# Comparison of Debye temperature and maximum zone-centre phonon frequency without LO shift across crystals that contain germanium

Calculations with PET-OMat-S in UPET were carried out for 11 crystals that contain germanium, and the resulting Debye temperature and maximum zone-centre phonon frequency without LO shift are tabulated below. Unlike the other columns, the mean atomic mass is obtained from the formula alone and was not calculated.

| crystal | elastic Debye temperature (K) | max. phonon at Γ, no LO shift (cm⁻¹) | mean atomic mass (u) |
|---|---|---|---|
| Ge3C (P2/m) | 367.05 | 867.4 | 57.48 |
| MgGeN2 (R-3m) | 788.61 | 669.7 | 31.24 |
| V2Si3Ge (C2) | 661.00 | 437.4 | 43.13 |
| Ru4SiGe3 (R3) | 384.69 | 396.1 | 81.28 |
| MoSiGe (Fdd2) | 462.69 | 363.6 | 65.55 |
| Ni2Ir2SiGe3 (Pm) | 346.52 | 356.6 | 93.48 |
| Ni3PdGe4 (Pm) | 332.30 | 263.2 | 71.63 |
| TiMnRhGe (F-43m) | 482.34 | 251.0 | 69.59 |
| CoPtGe (half-Heusler) | 264.13 | 245.2 | 108.88 |
| Ge4SnSe3S2 (R-3m) | 284.24 | 226.7 | 71.03 |
| PtGeTeSe (P4/mmm) | 225.81 | 149.8 | 118.57 |

A tendency can be seen in the table: where the maximum zone-centre phonon frequency without LO shift is higher, the mean atomic mass is usually lower. If Ru4SiGe3 is compared with TiMnRhGe, the tendency is seen to be reversed. The maximum zone-centre phonon frequency without LO shift of Ru4SiGe3 (396.1 cm⁻¹) is higher than that of TiMnRhGe (251.0 cm⁻¹), whereas its mean atomic mass (81.28 u) is higher than that of TiMnRhGe (69.59 u). Likewise, the tendency is not followed by Ni2Ir2SiGe3 and Ge4SnSe3S2. For Ni2Ir2SiGe3, a maximum zone-centre phonon frequency without LO shift of 356.6 cm⁻¹ is found, against 226.7 cm⁻¹ for Ge4SnSe3S2, while the mean atomic mass of Ni2Ir2SiGe3 (93.48 u) is higher than that of Ge4SnSe3S2 (71.03 u).